For 8 crystals of space group P-3m1, the following table gives the band gaps as calculated with PBEsol in Elk. The crystal structures had been relaxed beforehand with r2SCAN. Keep in mind that the mean atomic mass column is taken from the formula, not from the calculations.

| crystal | band gap (eV) | mean atomic mass (u) |
|---|---|---|
| CaSn2Sb2 | 0.00 | 104.20 |
| TaNbC | 0.00 | 95.29 |
| SrCa2Sb2 | 1.19 | 82.26 |
| HfMoN2 | 0.00 | 75.61 |
| La2S3 | 2.17 | 74.80 |
| SrCa2As2 | 1.50 | 63.52 |
| SrCa2P2 | 1.58 | 45.94 |
| SrCa2N2 | 1.55 | 39.16 |

The series SrCa2N2 1.55 eV, SrCa2P2 1.58 eV, SrCa2As2 1.50 eV, SrCa2Sb2 1.19 eV changes only one element, each time to the next one down the group, but the band gap goes up at some steps and down at others. A higher mean atomic mass mostly goes with a smaller band gap in this table, although the trend is not strict. Not all crystals follow this pattern. The mean atomic mass is higher for La2S3 (74.80 u) than for SrCa2N2 (39.16 u), whereas the band gap of La2S3 (2.17 eV) is larger than that of SrCa2N2 (1.55 eV).